Band gap and ionisation energy across sheets that contain sulfur

This table covers 17 sheets that contain sulfur. Their band gap and ionisation energy were calculated in GPAW 26.7.0 at the LDA level.

| crystal | form | band gap (eV) | ionisation energy (eV) |
|---|---|---|---|
| HfSnS4 | single layer | 0.2 | 6.629 |
| Ge2Sb2S5 | 2 layers | 0.2 | 5.343 |
| Hf2Se3S | single layer | 0.4 | 5.702 |
| Hf3Se5S | single layer | 0.4 | 5.657 |
| MnSnP2Se4S2 | single layer | 0.5 | 5.012 |
| Sb2TeS2 | single layer | 0.6 | 5.334 |
| ZrS2 | turned 180°, S over S | 0.8 | 6.468 |
| HfS2 | 4 layers | 0.8 | 6.349 |
| Zr2PtSnS8 | single layer | 0.8 | 6.438 |
| PtSnSeS3 | single layer | 0.9 | 5.899 |
| Ge4Se3S | single layer | 0.9 | 4.447 |
| Pt2SnTe4S2 | single layer | 1.1 | 5.496 |
| Pt2SnTe2Se2S2 | single layer | 1.3 | 5.751 |
| Al2SeS | 4 layers | 1.4 | 5.773 |
| Al4Te2SeS | single layer | 1.6 | 5.801 |
| WMoSeS3 | single layer | 1.8 | 5.878 |
| WMo3Se2S6 | single layer | 1.8 | 5.933 |

Comparing band gap with ionisation energy across the table reveals no clear pattern. For the 4 crystals that contain hafnium, the mean band gap is 0.5 eV, compared with 1.1 eV for all other entries.